Table of bulk modulus, Poisson's ratio, elastic constant C44 and longitudinal speed of sound for crystals that contain tellurium

Each row is one of 10 crystals that contain tellurium. The columns give the bulk modulus, Poisson's ratio, elastic constant C44 and longitudinal speed of sound. These are calculated values, obtained with PET-OMat-S in UPET.

| crystal | structure | bulk modulus (GPa) | Poisson's ratio | C44 (GPa) | longitudinal speed of sound (km/s) |
|---|---|---|---|---|---|
| Al4CdAs4Te | R3m | 59.10 | 0.28 | 25 | 4.9 |
| Zn6TeSe4S | P3m1 | 54.07 | 0.29 | 23 | 4.2 |
| Hg5Te4S | I4/mmm | 41.62 | 0.34 | 12 | 2.6 |
| ZnFeTe2 | P-3m1 | 64.31 | 0.29 | 32 | 3.7 |
| Ag2HgSiTe4 | I-42m | 37.96 | 0.34 | 19 | 3.0 |
| SmLuTe2 | R-3m | 61.07 | 0.34 | 50 | 3.3 |
| CdPb2Te3 | P-3m1 | 39.19 | 0.36 | 15 | 2.7 |
| Ag4TeS5 | I4/m | 57.81 | 0.37 | 18 | 3.6 |
| LiSnTeSe | R3m | 33.40 | 0.26 | 19 | 3.3 |
| InCuTe2 | R-3m | 57.16 | 0.35 | 29 | 3.4 |

Crystals with a higher elastic constant C44 mostly have a higher bulk modulus as well. There are exceptions. One exception is LiSnTeSe. It has a higher elastic constant C44 than Hg5Te4S (19 GPa against 12 GPa), but its bulk modulus is lower (33.40 GPa against 41.62 GPa). Among these crystals, the bulk modulus of ZnFeTe2 is highest, at 64.31 GPa. The bulk modulus of LiSnTeSe is lowest, at 33.40 GPa.